The table holds 14 crystals that contain selenium. It lists their elastic constant C11, minimum optical phonon frequency and elastic constant C44. UPET was used to compute these with PET-MAD-S 1.6.

| crystal | C11 (GPa) | min. optical phonon at Γ (cm⁻¹) | C44 (GPa) |
|---|---|---|---|
| AlAuSe2 (P3m1) | 57.2 | 35 | 0.0 |
| Zn3TeSe2 (P3m1) | 92.8 | 30 | 23.3 |
| GaInSe2 (P4/mmm) | 85.5 | -39 | 21.0 |
| Y4PSe3 (Pm-3m) | 185.5 | 51 | 15.7 |
| Y2GaInSe6 (P-3m1) | 26.9 | -45 | 13.0 |
| SrLi4Se2Br2 (P4/mmm) | 46.2 | 31 | 8.8 |
| Zn4Te3Se (R3m) | 87.7 | 37 | 22.6 |
| Mg3PbTe2Se2 (R3m) | 87.4 | 44 | 33.3 |
| CdSnTeSe (R3m) | 62.3 | 55 | 0.7 |
| P3Se2S (P-3m1) | 121.5 | 89 | 28.4 |
| Tl5CuSe8 (P-42m) | 40.5 | 33 | 21.7 |
| K2ZrWSe6 (P4/mmm) | 127.7 | -114 | 20.8 |
| MgPb3Se4 (R-3m) | 77.0 | 36 | 35.5 |
| Ge2SnTe2Se (P-3m1) | 83.3 | -92 | 45.1 |

There is no clear trend of the minimum optical phonon frequency with the elastic constant C11 in this table. P3Se2S has the highest minimum optical phonon frequency in the table, at 89 cm⁻¹. K2ZrWSe6 has the lowest, at -114 cm⁻¹. Negative entries in the phonon table are imaginary frequencies. Such a frequency shows that the crystal is not stable in the given structure.